Calculated density of states near the Fermi level and Fermi velocity for crystals that contain tungsten

Calculated with LAK in VASP 6.6.1, the density of states near the Fermi level and Fermi velocity of 9 crystals that contain tungsten are collected in the table below. Before these calculations, all structures were relaxed with PBEsol. The column for mean atomic mass is derived from the formula alone.

```
crystal    structure  DOS within 0.2 eV of the Fermi level (states/eV per atom)  mean atomic mass (u)  mean Fermi velocity (×10⁵ m/s)
W2Mo          I4/mmm                                                      0.427                   155                            7.83
W2C        CdI2 type                                                      0.441                   127                            7.28
WMo2            Fmmm                                                      0.478                   125                            7.66
WN           WC type                                                      0.493                    99                            7.32
TiRu2W        P4/mmm                                                      0.599                   108                            5.04
AgW2            Fmmm                                                      0.629                   159                            5.55
WSiC2          P-4m2                                                      0.671                    59                            4.07
TiW2            Fmmm                                                      0.870                   139                            4.72
WN       zinc blende                                                      0.909                    99                            4.67
```

Crystals with a higher Fermi velocity mostly have a lower density of states near the Fermi level. Not every pair follows this. For WMo2, the Fermi velocity is higher than for W2C (7.66 ×10⁵ m/s against 7.28 ×10⁵ m/s), but the density of states near the Fermi level is higher (0.478 states/eV per atom against 0.441 states/eV per atom). The highest density of states near the Fermi level in the table belongs to WN (zinc blende) (0.909 states/eV per atom), the lowest to W2Mo (0.427 states/eV per atom).